## Crystals of space group P31m: band gap and formation energy

Calculated band gap and formation energy for 8 crystals of space group P31m. Method r2SCAN, program GPAW. The mean atomic mass needs no calculation and is given from the formula.

| crystal | band gap (eV) | mean atomic mass (u) | formation energy (eV/atom) |
|---|---|---|---|
| Mg3Si2GeP6 | 0.00 | 32 | -0.2908 |
| TaNbC | 0.00 | 95 | -0.6468 |
| ZrTaN | 0.00 | 95 | -1.2086 |
| Ca6Bi3Br2Cl | 1.47 | 89 | -1.5428 |
| SiSn5C6 | 1.75 | 58 | 0.5435 |
| Ca6Sb3Br2Cl | 1.86 | 67 | -1.6597 |
| Ca6As3Br2Cl | 2.20 | 55 | -1.8298 |
| Ca6P3Br2Cl | 2.32 | 44 | -1.8267 |

In most rows a larger band gap goes with a lower formation energy. SiSn5C6 vs ZrTaN: the band gap of SiSn5C6 is larger (1.75 eV vs 0.00 eV), its formation energy higher (0.5435 eV/atom vs -1.2086 eV/atom). Contrary to the trend. Replacing one element down its group lowers the band gap each time: Ca6P3Br2Cl 2.32 eV, Ca6As3Br2Cl 2.20 eV, Ca6Sb3Br2Cl 1.86 eV, Ca6Bi3Br2Cl 1.47 eV. The 4 crystals that contain calcium average 1.96 eV in band gap. The others average 0.44 eV. These calculations do not show whether all of these crystals can be made. Some exist only on paper.